Listed here are 8 crystals with the wurtzite structure together with their shortest interatomic distance, minimum direct gap, density and width of the top valence band, each calculated with PBE in the unnamed code.

```
crystal	shortest distance (Å)	minimum direct gap (eV)	density (g/cm³)	top valence band width (eV)
BN	1.57	8.23	3.5	5.4
SiC	1.89	3.95	3.2	3.9
GaN	1.97	1.71	5.9	2.7
AlAs	2.48	1.70	3.6	2.4
BeO	1.66	7.45	3.0	2.4
AlN	1.90	4.03	3.2	2.3
ZnS	2.36	2.08	4.0	2.0
CdSe	2.68	0.54	5.3	1.6
```

Of the crystals in the table, BN has the largest minimum direct gap (8.23 eV) and CdSe the smallest (0.54 eV). A larger shortest interatomic distance generally goes together with a smaller minimum direct gap in this table. Comparing AlN with SiC gives a counterexample. The shortest interatomic distance is larger for AlN (1.90 Å against 1.89 Å), while the minimum direct gap is larger (4.03 eV against 3.95 eV). For BN 8.23 eV, AlN 4.03 eV, GaN 1.71 eV, which differ only by one element taken down its group, the minimum direct gap falls from each member to the next.